Table of net spin moment per atom, surface energy and mean nearest-neighbour distance for films that contain cobalt

Using VASP with PBEsol, we computed the net spin moment per atom, surface energy and mean nearest-neighbour distance of 9 films that contain cobalt. The results are listed in the table.

```
crystal         crystal structure   film  net moment per atom (μB)  surface energy (J/m²)  mean nearest-neighbour distance (Å)
ZnCoTe2(11-20)                R3m  6.2 Å                      0.47                    0.4                                 2.47
AlCo2Pt(110)                 Pmmm  4.3 Å                      0.83                    1.8                                 2.46
CoNiPt(100)                P4/nmm  5.3 Å                      0.97                    2.1                                 2.42
CoNi3(0001)              P6_3/mmc  8.0 Å                      0.94                    2.3                                 2.41
CoPt(001)                    C2/m  8.8 Å                      1.17                    2.4                                 2.53
Co3Pd(100)                   Imm2  6.4 Å                      1.46                    2.5                                 2.39
CoNiRu(11-20)                P3m1  5.1 Å                      0.71                    2.8                                 2.38
CoW(11-20)                WC type  4.0 Å                      0.63                    3.0                                 2.44
Co5Ir(010)                   Cmmm  5.3 Å                      1.64                    3.1                                 2.51
```

No clear relation between net spin moment per atom and mean nearest-neighbour distance could be seen in this table. CoPt(001) came out with the largest mean nearest-neighbour distance, 2.53 Å, and CoNiRu(11-20) with the smallest mean nearest-neighbour distance, 2.38 Å.